**Crystals that contain nitrogen: mean nearest-neighbour distance and formation energy**

Below are 16 crystals that contain nitrogen with their mean nearest-neighbour distance and formation energy. I computed every value in the unnamed plane-wave code at the r2SCAN level. I should point out that these calculations say nothing about whether every crystal listed can actually be made. Some are known only on paper.

```
crystal               mean nearest-neighbour distance (Å)  formation energy (eV/atom)
ZrTaN2 (P-3m1)                                     2.2408                       -1.26
In3AsN2 (Cmc2_1)                                   2.2532                       -0.11
Sc3Al3GaIn4BN12 (P3)                               1.9168                       -0.91
Hf2N2O (C2/m)                                      2.1212                       -2.40
V3Ga3N8 (P-6)                                      1.7877                       -0.63
HgSiN2 (P3m1)                                      1.8462                        0.16
V8N (P4_2/mnm)                                     2.1959                       -0.39
V2InN (P6_3/mmc)                                   2.2292                       -0.70
YAlInN3 (P-3m1)                                    2.2459                       -0.92
Hf3TiN4 (Pmmm)                                     2.2174                       -1.88
Sc2N (I4_1/amd)                                    2.2335                       -1.42
AlIn3AsN3 (P3m1)                                   2.1229                       -0.23
HfTi3N4 (C2/m)                                     2.1141                       -1.92
ThY3N4 (Pm-3m)                                     2.4886                       -1.91
InCu2N (R-3m)                                      2.2532                        0.51
Nb5C2N3 (R-3m)                                     2.2004                       -0.98
```

The mean nearest-neighbour distance is largest for ThY3N4, at 2.4886 Å, and smallest for V3Ga3N8, at 1.7877 Å. Across this table, the mean nearest-neighbour distance shows no clear dependence on the formation energy.